## Survey of band gaps in crystals of space group I4_1md

This table brings together the band gaps of 6 crystals of space group I4_1md. The numbers come from calculations with SCAN in VASP. All calculations start from structures relaxed earlier with PBE. One column, the mean atomic mass, is simply worked out from the formula rather than calculated.

\begin{tabular}{lrr}
\hline
crystal & band gap (eV) & mean atomic mass (u) \\
\hline
LaAlGe & 0.000 & 79.5 \\
NbN & 0.510 & 53.5 \\
HfSiO4 & 3.735 & 45.1 \\
TiSnO4 & 2.116 & 38.4 \\
SnSiO4 & 2.771 & 35.1 \\
SiGeO4 & 3.295 & 27.5 \\
\hline
\end{tabular}

At the top of the range, the band gap of HfSiO4 is largest, at 3.735 eV. At the bottom sits LaAlGe, with 0.000 eV. Crystals with a larger band gap mostly have a lower mean atomic mass, though the trend is not strict. Compare HfSiO4 with SnSiO4: the band gap is larger for HfSiO4 (3.735 eV against 2.771 eV), while the mean atomic mass is higher (45.1 u against 35.1 u). For the 3 entries that contain silicon, the mean band gap comes to 3.267 eV, while the remaining crystals average 0.875 eV.